## Computed formation energy and band gap across crystals that contain cadmium

The table lists formation energy and band gap for 8 crystals that contain cadmium. All values were obtained from PBEsol calculations in VASP.

| crystal | structure | formation energy (eV/atom) | band gap (eV) |
|---|---|---|---|
| Li2CdSn | Heusler | −0.35 | 0.00 |
| Cd5Te3Se2 | Cm | −0.44 | 0.45 |
| Li2Cd2Pd7Pt5 | I-42m | −0.25 | 0.00 |
| Zn4CdAu2Pt | R-3m | −0.23 | 0.00 |
| Cd2Sn2C3 | R3m | 1.10 | 0.00 |
| CaZn5CdPt5 | P3m1 | −0.38 | 0.00 |
| Li2CdGeO4 | Pmn2_1 | −1.84 | 2.48 |
| BeCd4Se5 | I-4 | −0.59 | 0.95 |

We find the lowest formation energy for Li2CdGeO4, −1.84 eV/atom, and the highest for Cd2Sn2C3, 1.10 eV/atom. The data show a tendency for formation energy to be lower where band gap is larger. The 3 crystals that contain lithium have a mean formation energy of −0.81 eV/atom, the others −0.11 eV/atom.